## Calculated shear modulus, elastic constant C33 and bulk modulus for crystals of three elements

Below, the shear modulus, elastic constant C33 and bulk modulus are listed for 17 crystals of three elements. These values were obtained from calculations with r2SCAN in the unnamed code.

```
crystal   structure  shear modulus (GPa)  C33 (GPa)  bulk modulus (GPa)
Sc2InN3       P-3m1                130.6     402.36                 205
NbCo6Mo       P-6m2                140.7     524.19                 277
Hg6Se5S          R3                 13.3      81.07                  50
Ga2CdO4         I-4                 27.6      80.91                  84
InPS4           I-4                 13.2      35.15                  22
AlGa5N6          R3                116.9     403.34                 200
SrCaO2       P4/mmm                 68.3     203.99                 103
Zr2InC     P6_3/mmc                 89.8     232.94                 126
AgAuSn2       P-3m1                 20.8     123.66                  72
VW3N4         P-6m2                203.5     766.68                 384
TiNbC2       P4/mmm                218.3     645.48                 290
TiNbSi         P3m1                 34.5     226.93                 127
Sc5GaN6       P-3m1                140.4     451.80                 216
Al2MoO6    P4_2/mnm                136.0     516.15                 234
In6SbAs5       P3m1                 26.3     103.60                  54
Cu2PtRh      I4/mmm                 57.0     220.21                 213
AlCu2Pt       I-4m2                 55.6     225.32                 183
```

The elastic constant C33 and the shear modulus broadly rise together: the crystals with a higher elastic constant C33 mostly have a higher shear modulus. Against this tendency, TiNbSi has a higher elastic constant C33 than SrCaO2 (226.93 GPa against 203.99 GPa) and still a lower shear modulus (34.5 GPa against 68.3 GPa). For the 4 crystals that contain nitrogen, the mean elastic constant C33 is 506.04 GPa. For the remaining ones, it is 247.66 GPa.